### Calculated density of states near the Fermi level and work function for films that contain copper

For 11 films that contain copper, the table gives the density of states near the Fermi level and work function as calculated in CP2K 2026.2 at the PBE level. The crystal structures were relaxed with PBEsol before these calculations.

```
crystal          crystal structure                     film  DOS within 0.2 eV of the Fermi level (states/eV per atom)  work function (eV)
Co2CuAgSi4(010)                  –  11 Å, Ag at the surface                                                      0.448                3.66
CuS(0001)                 P6_3/mmc                   21.6 Å                                                      0.250                3.75
ScHfCu2(110)                P4/mmm                    9.0 Å                                                      1.066                3.78
Cu3AuSn4(10-10)              P-3m1                    7.2 Å                                                      0.518                4.24
Al2CoCu(010)                Pmn2_1                    9.4 Å                                                      0.576                4.45
ZrCuSiAs(100)               P4/nmm                    7.3 Å                                                      0.518                4.60
Cu2AgSn(100)                Pmn2_1                    6.7 Å                                                      0.381                4.62
NiCu5(010)                    C2/m                   11.3 Å                                                      0.413                4.62
Ni2Cu3(10-11)                 R-3m                    6.4 Å                                                      1.000                4.74
TlCu2Se2(100)               I4/mmm                    3.8 Å                                                      0.321                4.85
CdCuS2(11-20)                 P3m1                    5.7 Å                                                      0.813                5.59
```

The density of states near the Fermi level is highest for ScHfCu2(110), at 1.066 states/eV per atom, and lowest for CuS(0001), at 0.250 states/eV per atom. Sorting the rows by work function leaves the density of states near the Fermi level without any recognisable pattern. With a work function of 3.75 eV for CuS(0001) and 3.78 eV for ScHfCu2(110), the two are close, yet their densities of states near the Fermi level differ: 0.250 states/eV per atom against 1.066 states/eV per atom.